Density and mean nearest-neighbour distance of crystals that contain germanium

Calculated values of the density and mean nearest-neighbour distance for 7 crystals that contain germanium are summarized below. The calculations used LDA as implemented in VASP. Unlike the other columns, the mean atomic mass is fixed by the formula and was not calculated.

```json
[
  {"crystal": "Mo6SiGe (Pm-3)", "density (g/cm³)": 9.766, "mean nearest-neighbour distance (Å)": 2.49, "mean atomic mass (u)": 85},
  {"crystal": "SiGeO4 (P321)", "density (g/cm³)": 2.753, "mean nearest-neighbour distance (Å)": 1.67, "mean atomic mass (u)": 27},
  {"crystal": "Cu3Ge (P6_3/mmc)", "density (g/cm³)": 9.167, "mean nearest-neighbour distance (Å)": 2.54, "mean atomic mass (u)": 66},
  {"crystal": "Ru4Si3Ge (R3)", "density (g/cm³)": 8.938, "mean nearest-neighbour distance (Å)": 2.39, "mean atomic mass (u)": 70},
  {"crystal": "PrAlGe (I4_1md)", "density (g/cm³)": 6.349, "mean nearest-neighbour distance (Å)": 2.67, "mean atomic mass (u)": 80},
  {"crystal": "ZnCu2GeS4 (I-4)", "density (g/cm³)": 4.609, "mean nearest-neighbour distance (Å)": 2.25, "mean atomic mass (u)": 49},
  {"crystal": "GeO2 (P3_221)", "density (g/cm³)": 4.475, "mean nearest-neighbour distance (Å)": 1.74, "mean atomic mass (u)": 35}
]
```

The values of the density span a range between SiGeO4, at 2.753 g/cm³, and Mo6SiGe, at 9.766 g/cm³. The mean atomic mass and the density broadly rise together: a higher mean atomic mass usually goes with a higher density. An example that departs from the trend is PrAlGe. Its mean atomic mass of 80 u lies above the 66 u of Cu3Ge, yet its density is lower: 6.349 g/cm³ against 9.167 g/cm³. Although the atoms of PrAlGe are heavier, it is the less dense of the two because they take up more room, with a volume per atom of 21.0 Å³ against 11.9 Å³ for Cu3Ge. Density is the mean atomic mass divided by the volume per atom, so the larger volume accounts for the result.